Listed below are 10 crystals of space group P312. Their elastic constant C13, lattice parameter a and formation energy were calculated in UPET with PET-OMAD-S.

| crystal | C13 (GPa) | a (Å) | formation energy (eV/atom) |
|---|---|---|---|
| Al10WMo | 75.54 | 4.8702 | -0.19 |
| TiAl7Rh3W | 81.62 | 4.8428 | -0.43 |
| NbAl7Rh3W | 89.60 | 4.8667 | -0.40 |
| TaAl7Rh3W | 92.87 | 4.8593 | -0.38 |
| V6BiN2 | 146.75 | 5.5424 | -0.25 |
| V6SbN2 | 151.74 | 5.5031 | -0.37 |
| V6PN2 | 170.78 | 5.1334 | -0.81 |
| V6AsN2 | 180.67 | 5.2712 | -0.63 |
| Ta6CN2 | 188.61 | 5.2972 | -0.96 |
| ZrHfMo4N6 | 201.74 | 5.0148 | -0.92 |

Formation energy tends to fall as elastic constant C13 rises in this table. V6BiN2 and TiAl7Rh3W go against this. V6BiN2 has the higher elastic constant C13 (146.75 GPa against 81.62 GPa) but a higher formation energy (-0.25 eV/atom against -0.43 eV/atom). The same holds for V6SbN2 against NbAl7Rh3W, where the elastic constant C13 is higher for V6SbN2 (151.74 GPa against 89.60 GPa) while the formation energy is higher (-0.37 eV/atom against -0.40 eV/atom).